Here are 6 crystals of two elements, with their volume per atom, density and formation energy as calculated with SevenNet-l3i5 using SevenNet. The column for mean atomic mass is the exception here: it is read off the formula, not computed.

| crystal | structure | volume per atom (Å³) | mean atomic mass (u) | density (g/cm³) | formation energy (eV/atom) |
|---|---|---|---|---|---|
| BeH2 | P3_121 | 7.52 | 3.7 | 0.8 | -0.037 |
| MgF2 | Pa-3 | 10.48 | 20.8 | 3.3 | -3.506 |
| Al2O3 | R3m | 9.30 | 20.4 | 3.6 | -2.932 |
| WSe3 | P6/mmm | 30.91 | 105.2 | 5.7 | 0.235 |
| TiCu7 | Fm-3m | 12.49 | 61.6 | 8.2 | 0.076 |
| PdBi2 | C2/m | 26.13 | 174.8 | 11.1 | -0.243 |

By and large, the higher the mean atomic mass, the larger the volume per atom. PdBi2 and WSe3 go against this tendency. PdBi2 has the higher mean atomic mass (174.8 u against 105.2 u), yet its volume per atom is smaller than that of WSe3: 26.13 Å³ compared with 30.91 Å³.